Listed below are the calculated formation energy, Fermi velocity and mean nearest-neighbour distance of 8 crystals of space group Pmm2 that contain silicon. The calculations were done with PBE in GPAW 26.7.0.

| crystal | formation energy (eV/atom) | mean Fermi velocity (×10⁵ m/s) | mean nearest-neighbour distance (Å) |
|---|---|---|---|
| ZrTaSi2 | -0.37 | 5.684 | 2.6698 |
| HfSiSnC | 0.39 | 3.190 | 2.1833 |
| Ta2SiC | -0.18 | 3.127 | 2.3652 |
| TaWSiN | -0.18 | 4.511 | 2.3061 |
| SiSnPbC | 0.39 | 8.672 | 2.2178 |
| NiPdSiGe | -0.32 | 6.108 | 2.3930 |
| SiSn2C | 0.47 | 6.013 | 2.1903 |
| WMoSiN | -0.11 | 3.670 | 2.2744 |

At the two ends of the range in mean nearest-neighbour distance are ZrTaSi2, with 2.6698 Å, and HfSiSnC, with 2.1833 Å. In most cases, a larger mean nearest-neighbour distance goes together with a lower formation energy. A comparison of SiSn2C with HfSiSnC runs against this tendency: SiSn2C has a larger mean nearest-neighbour distance (2.1903 Å against 2.1833 Å), and yet its formation energy, 0.47 eV/atom, is higher than the 0.39 eV/atom of HfSiSnC.